### Table of density and mean nearest-neighbour distance: crystals of space group P3m1

For 13 crystals of space group P3m1, the density and mean nearest-neighbour distance given here were computed at the PET-OMAD-S level using UPET. The mean atomic mass given in the table is derived from the composition alone.

| crystal | density (g/cm³) | mean atomic mass (u) | mean nearest-neighbour distance (Å) |
|---|---|---|---|
| PdPtSbI | 10.5 | 137.5 | 2.75 |
| Cu2AuBr3 | 6.6 | 94.0 | 2.41 |
| TiTa2MoC2 | 11.3 | 88.3 | 2.14 |
| K2GeSnSb2 | 4.2 | 85.5 | 3.04 |
| BeCd2Se3 | 5.4 | 78.5 | 2.43 |
| Ti2NiMo3 | 8.2 | 73.7 | 2.66 |
| Ba3AsPS8 | 3.9 | 59.6 | 2.33 |
| Al2BAs3 | 4.0 | 48.3 | 2.27 |
| TaSi2C3 | 6.5 | 45.5 | 1.93 |
| Si4PbC5 | 5.4 | 38.0 | 1.91 |
| HfSi4C5 | 5.1 | 35.1 | 1.91 |
| Al3AsPN | 3.2 | 33.5 | 2.16 |
| Si4GeC5 | 3.8 | 24.5 | 1.89 |

In general, the mean atomic mass rises with the mean nearest-neighbour distance, though not in every case. A case that does not fit is the comparison of Ti2NiMo3 (mean nearest-neighbour distance 2.66 Å, mean atomic mass 73.7 u) with TiTa2MoC2 (mean nearest-neighbour distance 2.14 Å, mean atomic mass 88.3 u), where the larger mean nearest-neighbour distance is accompanied by a lower mean atomic mass. Likewise, K2GeSnSb2 has a larger mean nearest-neighbour distance than Cu2AuBr3 (3.04 Å and 2.41 Å, respectively), but a lower mean atomic mass (85.5 u and 94.0 u). The mean nearest-neighbour distances range from 1.89 Å for Si4GeC5 to 3.04 Å for K2GeSnSb2.

Calculations of this type leave open whether all of these crystals can be made, and a number of them exist only on paper.